We calculated the lattice parameter b and density of 12 crystals of space group P2/m that contain sulfur using PBE as implemented in GPAW, and the results are collected in the following table.

```
crystal    b (Å)  density (g/cm³)
MgSnPb4S6  4.133              6.4
Ta2NbWS8   3.311              6.4
Cd4TeSe2S  4.036              6.3
FeSeS      3.505              6.0
Sn4Te2SeS  4.364              6.0
CrCuWS4    3.333              5.2
GaHgS2Cl   3.559              4.9
NaCrWS4    3.385              4.6
Cr2CuS4    3.472              4.2
GaCdS2Cl   3.543              3.9
NaNbCrS4   3.455              3.4
NaCrTeS4   3.692              3.3
```

In this set of crystals, knowing the density gives little indication of the lattice parameter b. While the density hardly differs between Ta2NbWS8 (6.4 g/cm³) and Cd4TeSe2S (6.3 g/cm³), the lattice parameter b does, being 3.311 Å for the former and 4.036 Å for the latter.